# Computed mean nearest-neighbour distance and density of crystals that contain silicon

We calculated the mean nearest-neighbour distance and density of 15 crystals that contain silicon. The method was SCAN, and the program was GPAW. The results are in the table. The mean atomic mass was not a result of the calculations. It followed from the formula.

| crystal | structure | mean atomic mass (u) | mean nearest-neighbour distance (Å) | density (g/cm³) |
|---|---|---|---|---|
| SiGeO4 | F-43m | 27 | 1.6289 | 2.4 |
| Zr3SiO8 | R-3m | 36 | 1.8943 | 5.7 |
| Si4GeC3 | P6_3mc | 28 | 1.9735 | 3.6 |
| Si3C | P3m1 | 24 | 2.0274 | 2.7 |
| Si3C | P-4m2 | 24 | 2.0624 | 2.7 |
| SiC | WC type | 20 | 2.0819 | 3.7 |
| Be2SiGeP4 | I-4 | 30 | 2.1995 | 3.0 |
| CoSiGe | P4/nmm | 53 | 2.3419 | 6.6 |
| CoNiSiGe | Pmm2 | 55 | 2.3434 | 7.7 |
| Si7Ge | P-43m | 34 | 2.3603 | 2.7 |
| Fe6SiGe2 | P-62m | 56 | 2.3643 | 7.8 |
| SiGe | P3m1 | 50 | 2.3806 | 3.9 |
| Si3Ge5 | P-43m | 56 | 2.4088 | 4.3 |
| SiGe3 | P3m1 | 61 | 2.4173 | 4.6 |
| TaSi | I-4m2 | 105 | 2.5177 | 10.6 |

- A higher density generally went with a higher mean atomic mass. This was a tendency, not a strict rule.
- The tendency failed for SiC and Si7Ge. SiC had a higher density (3.7 g/cm³ against 2.7 g/cm³). But its mean atomic mass of 20 u was lower than the 34 u of Si7Ge.
- The atoms of Si7Ge were heavier, yet Si7Ge was the less dense crystal. Its atoms took up more room: 20.4 Å³ per atom against 9.0 Å³ for SiC. Density is mean atomic mass over volume per atom. The extra room more than made up for the mass.
- CoNiSiGe was another exception. Its density was higher than that of SiGe3 (7.7 g/cm³ against 4.6 g/cm³). Yet its mean atomic mass was lower than that of SiGe3 (55 u against 61 u).
- The volume per atom of SiGe3 was 22.0 Å³. For CoNiSiGe it was 11.7 Å³. That difference explained the result. SiGe3 had the heavier atoms but was still the less dense of the two, because density is mass per atom over volume per atom.
- The mean density was 3.2 g/cm³ for the 4 crystals that contain carbon. It was 5.4 g/cm³ for all other crystals.